## Calculated values of Poisson's ratio, shear modulus and mean nearest-neighbour distance: crystals that contain sulfur

The table lists the Poisson's ratio, shear modulus and mean nearest-neighbour distance of 14 crystals that contain sulfur, calculated with GFN1-xTB in tblite 0.8.0.

```
crystal           Poisson's ratio  shear modulus (GPa)  mean nearest-neighbour distance (Å)
AgW3S3 (P6_3/m)              0.38                   28                                 2.58
NbW2MoS8 (P3m1)              0.33                   22                                 2.43
NbWMo2S8 (P3m1)              0.32                   23                                 2.44
ZrNbMo4S12 (Cm)              0.31                   22                                 2.45
TaMo3S8 (P-6m2)              0.31                   24                                 2.46
NbW3Se2S6 (P3m1)             0.31                   26                                 2.44
NbW3S8 (P-6m2)               0.30                   28                                 2.42
TaW3S8 (P-6m2)               0.29                   30                                 2.42
Zr3HfSe7S (C2)               0.27                   22                                 2.59
WMoSe2S2 (P3m1)              0.26                   31                                 2.48
ReW3Se6S2 (Pm)               0.26                   30                                 2.49
TaW2MoS8 (P1)                0.26                   34                                 2.42
Nb2Mo2SeS5 (Pm)              0.24                   45                                 2.50
WSeS (P-6m2)                 0.23                   40                                 2.47
```

There is a broad tendency for the Poisson's ratio to fall as the shear modulus rises, with some exceptions. Compare AgW3S3 and Zr3HfSe7S: the shear modulus is higher for AgW3S3 (28 GPa as opposed to 22 GPa), yet the Poisson's ratio of AgW3S3 is higher, at 0.38 against 0.27.